For 8 crystals of space group Pm-3m, the net spin moments per atom were calculated with PBE in CP2K 2026.2. The results are given in the following table. Prior to these calculations, all structures were relaxed with PBEsol. The values of mean atomic mass were taken from the formulas and are not outputs of the calculations.

```
crystal	mean atomic mass (u)	net moment per atom (μB)
MgNi3O4	33	0.0
Ca3VO4	29	0.0
Zr3VO8	38	0.1
CoNi3W8	142	0.2
Mn3AlN	41	0.6
Mn3GaN	50	0.6
Mn3InN	59	0.8
Fe13Sn3	68	1.9
```

Averaged over the 3 crystals that contain oxygen, the net spin moment per atom is 0.0 μB. For the others, the average is 0.8 μB. A tendency is apparent: where the net spin moment per atom is larger, the mean atomic mass is usually higher as well. One exception is Mn3InN, compared with CoNi3W8. Although the net spin moment per atom of Mn3InN is larger (0.8 μB against 0.2 μB), its mean atomic mass (59 u) is lower than that of CoNi3W8 (142 u).